**Calculated outward shift of the neighbours, maximum gap near the Fermi level and maximum shift of a host atom of point defects in crystals that contain tungsten**

The following table contains calculated values of the outward shift of the neighbours, maximum gap near the Fermi level and maximum shift of a host atom for 10 point defects in crystals that contain tungsten. The calculations were carried out in VASP with rev-vdW-DF2.

```
crystal     crystal structure                                            defect  mean outward shift of neighbours (Å)  max. gap near the Fermi level (eV)  max. shift of a host atom (Å)
WMo3Te6Se2                 Pm  W-on-Mo antisite (site 2 of 3), cell of 24 atoms                                 0.002                                0.72                            0.0
W2SeS3                   P3m1                S-on-Se antisite, cell of 24 atoms                                -0.020                                0.93                            0.0
W2Te2SeS                 P3m1                Se-on-S antisite, cell of 24 atoms                                 0.034                                0.48                            0.0
WSeS                       Pm         S vacancy (site 1 of 4), cell of 23 atoms                                -0.046                                0.39                            0.1
W3MoSe8                 P-6m2        Se vacancy (site 1 of 4), cell of 35 atoms                                -0.086                                0.69                            0.1
WSe2                 P6_3/mmc                      Se vacancy, cell of 23 atoms                                -0.081                                0.56                            0.1
WTeSe                   P-3m1                      Se vacancy, cell of 23 atoms                                -0.114                                0.41                            0.1
W2TeSe3                 P-3m1                      Te vacancy, cell of 35 atoms                                -0.136                                0.57                            0.2
WMoTe2Se2                P3m1  W-on-Se antisite (next to 3 W), cell of 24 atoms                                -0.211                                0.38                            0.2
WMoTe4                  P-3m1  W-on-Te antisite (site 2 of 4), cell of 36 atoms                                -0.258                                0.22                            0.3
```

Crystals with a larger maximum gap near the Fermi level mostly have a smaller maximum shift of a host atom. The Se vacancy in W3MoSe8 and the Se-on-S antisite in W2Te2SeS run against this tendency. Although the Se vacancy in W3MoSe8 has the larger maximum gap near the Fermi level (0.69 eV, compared with 0.48 eV for the Se-on-S antisite in W2Te2SeS), its maximum shift of a host atom of 0.1 Å is larger than the 0.0 Å of the Se-on-S antisite in W2Te2SeS.

The Te vacancy in W2TeSe3 and the S vacancy in WSeS constitute a further counterexample. The larger maximum gap near the Fermi level is obtained for the Te vacancy in W2TeSe3, at 0.57 eV compared with 0.39 eV for the S vacancy in WSeS. Nevertheless, the maximum shift of a host atom of the Te vacancy in W2TeSe3 (0.2 Å) is larger than the 0.1 Å calculated for the S vacancy in WSeS. For the 6 crystals that contain tellurium, the mean maximum gap near the Fermi level is 0.46 eV. For the remaining crystals it is 0.64 eV. The largest maximum gap near the Fermi level in the table is found for the S-on-Se antisite in W2SeS3 (0.93 eV), the smallest for the W-on-Te antisite in WMoTe4 (0.22 eV).